### Calculated values of density of states near the Fermi level, density, lattice parameter a and formation energy across crystals of space group R-3m that contain nitrogen

This data set lists the density of states near the Fermi level, density, lattice parameter a and formation energy of 10 crystals of space group R-3m that contain nitrogen, all calculated with PBEsol in Quantum ESPRESSO 7.5.

```
crystal    DOS within 0.2 eV of the Fermi level (states/eV per atom)  density (g/cm³)  a (Å)  formation energy (eV/atom)
Al2PN                                                           0.21              3.5   3.14                     -0.5211
B2PN                                                            0.25              3.6   2.68                      0.8374
Ga2PN                                                           0.27              6.0   3.22                      0.0845
Zr2Hf2CN3                                                       0.29             10.4   3.22                     -1.7313
Zr5CN4                                                          0.33              7.3   3.24                     -1.7780
Zr2Nb2CN3                                                       0.35              7.7   3.19                     -1.3442
Zr2Hf2VN5                                                       0.40             10.0   3.16                     -1.7850
Zr2SeN                                                          0.43              7.3   3.44                     -1.5913
TiPtN2                                                          0.66             11.0   3.15                     -0.2087
WMoN2                                                           0.75             12.9   3.21                     -0.1034
```

Across the table, crystals with a higher density of states near the Fermi level tend to have a higher density as well, although the trend is not strict. Set against Zr2Hf2CN3, Zr2SeN breaks the pattern: with 0.43 states/eV per atom its density of states near the Fermi level is higher than the 0.29 states/eV per atom of Zr2Hf2CN3, but with 7.3 g/cm³ its density is lower than the 10.4 g/cm³ of Zr2Hf2CN3. For the 3 crystals that contain phosphorus, the mean density of states near the Fermi level comes to 0.24 states/eV per atom, against 0.46 states/eV per atom for the other entries.